Computed Poisson's ratio, Young's modulus and formation energy for crystals of space group P31m

Calculations with PET-OMat-S, carried out in UPET 0.3.1, provided the Poisson's ratio, Young's modulus and formation energy of the 7 crystals of space group P31m given in the table.

```
crystal,Poisson's ratio,Young's modulus (GPa),formation energy (eV/atom)
SiGe5C6,0.1592,341.30,0.27
Si8GeSn3,0.2362,101.54,0.14
AlIn5N6,0.2919,163.07,-0.20
Mg3Zn2CdTe6,0.3199,39.07,-0.67
Hf5NbC3,0.3390,140.50,-0.66
CdHg5S6,0.3555,43.78,-0.21
TaNb2Cr3N6,0.4071,109.27,-0.64
```

Of the crystals listed, SiGe5C6 has the highest formation energy (0.27 eV/atom) and Mg3Zn2CdTe6 the lowest formation energy (-0.67 eV/atom). The formation energies and Poisson's ratios in the table are broadly anticorrelated: crystals with a higher formation energy mostly show a lower Poisson's ratio. One deviation from the trend is found when CdHg5S6 is compared with Mg3Zn2CdTe6: with a higher formation energy (-0.21 eV/atom against -0.67 eV/atom), CdHg5S6 nevertheless has a Poisson's ratio that is higher (0.3555 against 0.3199).